### Films with (100) faces: calculated work function and density of states near the Fermi level

For 7 films with (100) faces I calculated the work function and density of states near the Fermi level with PBE, using VASP. The results are in the table. The geometries came from an earlier relaxation with PBEsol.

```json
[
  {"crystal": "V5S2O8(100)", "crystal structure": "–", "film": "11 Å, S at the surface", "work function (eV)": 5.80, "DOS within 0.2 eV of the Fermi level (states/eV per atom)": 0.454},
  {"crystal": "ScCo2Si2(100)", "crystal structure": "I4/mmm", "film": "7.5 Å", "work function (eV)": 4.43, "DOS within 0.2 eV of the Fermi level (states/eV per atom)": 0.676},
  {"crystal": "TiCoNiSi2(100)", "crystal structure": "I-4m2", "film": "7.1 Å", "work function (eV)": 4.44, "DOS within 0.2 eV of the Fermi level (states/eV per atom)": 0.862},
  {"crystal": "MnGaNi2(100)", "crystal structure": "I4/mmm", "film": "5.6 Å", "work function (eV)": 4.40, "DOS within 0.2 eV of the Fermi level (states/eV per atom)": 0.671},
  {"crystal": "CoRuSiGe(100)", "crystal structure": "P2_1", "film": "13.9 Å", "work function (eV)": 4.43, "DOS within 0.2 eV of the Fermi level (states/eV per atom)": 0.580},
  {"crystal": "ZrTiSi2(100)", "crystal structure": "–", "film": "10 Å, Zr at the surface", "work function (eV)": 3.57, "DOS within 0.2 eV of the Fermi level (states/eV per atom)": 0.575},
  {"crystal": "RhGe(100)", "crystal structure": "Pnma", "film": "11.3 Å", "work function (eV)": 4.54, "DOS within 0.2 eV of the Fermi level (states/eV per atom)": 0.592}
]
```

Of all the crystals in the table, V5S2O8(100) came out with the largest work function, 5.80 eV, while ZrTiSi2(100) came out with the smallest work function, 3.57 eV. There was no clear trend between the work function and the density of states near the Fermi level in this set. TiCoNiSi2(100) and CoRuSiGe(100) had nearly the same work function (4.44 eV and 4.43 eV) but clearly different density of states near the Fermi level: 0.862 states/eV per atom against 0.580 states/eV per atom. Taking only the 4 crystals that contain silicon, I got a mean work function of 4.22 eV. The others gave a mean of 4.91 eV.